The table lists the distance to the site's neighbours, change in volume per atom and substitution energy of 11 palladium-doped crystals, calculated with SevenNet-0 in SevenNet 0.13.0.

<table>
<tr><th>crystal</th><th>crystal structure</th><th>defect</th><th>mean distance to neighbours (Å)</th><th>change in volume (%)</th><th>substitution energy (eV)</th></tr>
<tr><td>ZnS</td><td>zinc blende</td><td>Pd-doped, cell of 32 atoms</td><td>2.3688</td><td>0.054</td><td>1.5</td></tr>
<tr><td>MgBe8CdCu2</td><td>P-4m2</td><td>Pd-doped, cell of 48 atoms</td><td>2.6477</td><td>0.664</td><td>−1.2</td></tr>
<tr><td>Zr3TiPt4Si4</td><td>Pm</td><td>Pd-doped, cell of 24 atoms</td><td>2.8276</td><td>−0.029</td><td>0.4</td></tr>
<tr><td>Sr2AlGa3Au4</td><td>C222</td><td>Pd-doped, cell of 30 atoms</td><td>2.5297</td><td>−0.541</td><td>−0.4</td></tr>
<tr><td>CoGe</td><td>P2_13</td><td>Pd-doped, cell of 32 atoms</td><td>2.7374</td><td>1.490</td><td>0.0</td></tr>
<tr><td>Pt2Si3</td><td>P6_3/mmc</td><td>Pd-doped, cell of 30 atoms</td><td>2.5924</td><td>0.834</td><td>0.4</td></tr>
<tr><td>MnAl2Ni3</td><td>P4/mmm</td><td>Pd-doped, cell of 24 atoms</td><td>2.5737</td><td>2.147</td><td>−0.4</td></tr>
<tr><td>NiRu</td><td>R-3m</td><td>Pd-doped, cell of 32 atoms</td><td>2.6820</td><td>1.300</td><td>0.3</td></tr>
<tr><td>AlNi6Cu</td><td>P4/mmm</td><td>Pd-doped, cell of 32 atoms</td><td>2.5536</td><td>1.144</td><td>0.2</td></tr>
<tr><td>MgIn3Pt2</td><td>R3m</td><td>Pd-doped, cell of 24 atoms</td><td>2.7887</td><td>−0.053</td><td>0.3</td></tr>
<tr><td>NbCuWMo</td><td>F-43m</td><td>Pd-doped, cell of 32 atoms</td><td>2.7735</td><td>0.725</td><td>−0.6</td></tr>
</table>

No clear relation between substitution energy and change in volume per atom is apparent in this set. For the subset of 3 crystals that contain copper, the mean substitution energy is −0.5 eV. For the remaining crystals it is 0.3 eV. Defect energies are computed for neutral defects, using the pure elements as the reference for exchanged atoms.